The table lists the change in volume per atom and distance to the site's neighbours of 15 point defects in crystals that contain hafnium, calculated with PET-OMat-S in UPET.

```json
[
  {"crystal": "Hf5Nb3C8", "crystal structure": "P4/mmm", "defect": "6.25% P", "change in volume (%)": 2.9, "mean distance to neighbours (Å)": 2.3886},
  {"crystal": "Hf2CrN3", "crystal structure": "P-3m1", "defect": "25% Zr", "change in volume (%)": 0.8, "mean distance to neighbours (Å)": 2.2849},
  {"crystal": "Zr3HfO8", "crystal structure": "Pmm2", "defect": "N-doped, cell of 24 atoms", "change in volume (%)": 0.6, "mean distance to neighbours (Å)": 2.0891},
  {"crystal": "HfFe2", "crystal structure": "cubic Laves", "defect": "12.5% Zr", "change in volume (%)": 0.5, "mean distance to neighbours (Å)": 2.9255},
  {"crystal": "ZrHf2TiO8", "crystal structure": "I-4", "defect": "Sc-doped, cell of 24 atoms", "change in volume (%)": 0.5, "mean distance to neighbours (Å)": 2.0652},
  {"crystal": "HfTiGe2", "crystal structure": "Amm2", "defect": "25% Zr", "change in volume (%)": 0.4, "mean distance to neighbours (Å)": 3.0062},
  {"crystal": "ZrHf3Ti2N6", "crystal structure": "C2/m", "defect": "Ru-doped, cell of 24 atoms", "change in volume (%)": 0.1, "mean distance to neighbours (Å)": 2.2424},
  {"crystal": "Hf2Nb2CN3", "crystal structure": "Pm", "defect": "Ta-doped, cell of 32 atoms", "change in volume (%)": -0.2, "mean distance to neighbours (Å)": 2.2411},
  {"crystal": "Zr2Hf2WC5", "crystal structure": "R-3m", "defect": "6.67% N", "change in volume (%)": -0.4, "mean distance to neighbours (Å)": 2.3267},
  {"crystal": "Hf3TiO8", "crystal structure": "P-43m", "defect": "Si-doped, cell of 48 atoms", "change in volume (%)": -0.6, "mean distance to neighbours (Å)": 1.6870},
  {"crystal": "HfO2", "crystal structure": "P2_1/c", "defect": "12.5% Cu", "change in volume (%)": -0.7, "mean distance to neighbours (Å)": 2.1625},
  {"crystal": "Zr3Hf", "crystal structure": "P6_3/mmc", "defect": "Ta-doped, cell of 24 atoms", "change in volume (%)": -0.8, "mean distance to neighbours (Å)": 3.1622},
  {"crystal": "Zr2Hf3N5", "crystal structure": "R-3m", "defect": "Ta-doped, cell of 30 atoms", "change in volume (%)": -0.9, "mean distance to neighbours (Å)": 2.2540},
  {"crystal": "HfTiC2", "crystal structure": "Pmmn", "defect": "Mn-doped, cell of 32 atoms", "change in volume (%)": -1.0, "mean distance to neighbours (Å)": 2.1892},
  {"crystal": "Zr5Hf3N8", "crystal structure": "P-6m2", "defect": "16.7% Ti", "change in volume (%)": -1.0, "mean distance to neighbours (Å)": 2.2207}
]
```

The values of change in volume per atom scatter without a clear dependence on distance to the site's neighbours. The distance to the site's neighbours of Hf2CrN3 with 25% Zr (2.2849 Å) is close to that of Ta-doped Zr2Hf3N5 (2.2540 Å), yet their change in volume per atom values differ clearly (0.8 % and -0.9 %).